# Effective electron mass and mean nearest-neighbour distance, calculated for single layers

This brief covers 7 single layers. Their effective electron mass and mean nearest-neighbour distance were calculated with PBE, run in SIESTA.

```
crystal	electron mass (mₑ)	mean nearest-neighbour distance (Å)
Ge4SeS7	0.293	2.466
Hf4SeS7	0.401	2.563
GaInSe2	0.159	2.617
GaIn3Se4	0.171	2.629
InSbTeSe2	0.286	2.894
BiSbTeSe2	0.111	2.980
BaBi2Te4	0.117	3.234
```

BaBi2Te4 has the largest mean nearest-neighbour distance (3.234 Å), while Ge4SeS7 has the smallest mean nearest-neighbour distance (2.466 Å). Where the mean nearest-neighbour distance is larger, the effective electron mass is mostly smaller. For InSbTeSe2 and GaInSe2 the order is different: InSbTeSe2 has the larger mean nearest-neighbour distance (2.894 Å versus 2.617 Å), while its effective electron mass (0.286 mₑ) is larger than that of GaInSe2 (0.159 mₑ).